# On the density of states near the Fermi level and work function of films that contain silicon

The table below lists the density of states near the Fermi level and work function of 6 films that contain silicon, all calculated at the BLYP level with SIESTA. Before these calculations, the structures were relaxed using r2SCAN.

| crystal | crystal structure | film | DOS within 0.2 eV of the Fermi level (states/eV per atom) | work function (eV) |
|---|---|---|---|---|
| NiSi(001) | P2_13 | 11.2 Å | 0.3 | 4.2 |
| Pd2SiGe(010) | Pmc2_1 | 18.5 Å | 0.4 | 3.9 |
| CoNi3Si4(010) | Pmc2_1 | 11.3 Å | 0.4 | 3.8 |
| Sc2AlSi2(100) | P4/mbm | 16.4 Å | 0.5 | 2.8 |
| BaSi(100) | Cmcm | 4.9 Å | 0.8 | -0.1 |
| VMo4Si2Ge(101) | I4/mcm | 6.5 Å | 0.8 | 3.7 |

Taken as a whole, the table shows the density of states near the Fermi level decreasing as the work function increases, albeit not in every case. Compare VMo4Si2Ge(101) with Sc2AlSi2(100). With 3.7 eV against 2.8 eV, VMo4Si2Ge(101) has a larger work function, yet its density of states near the Fermi level of 0.8 states/eV per atom is higher than the 0.5 states/eV per atom of Sc2AlSi2(100).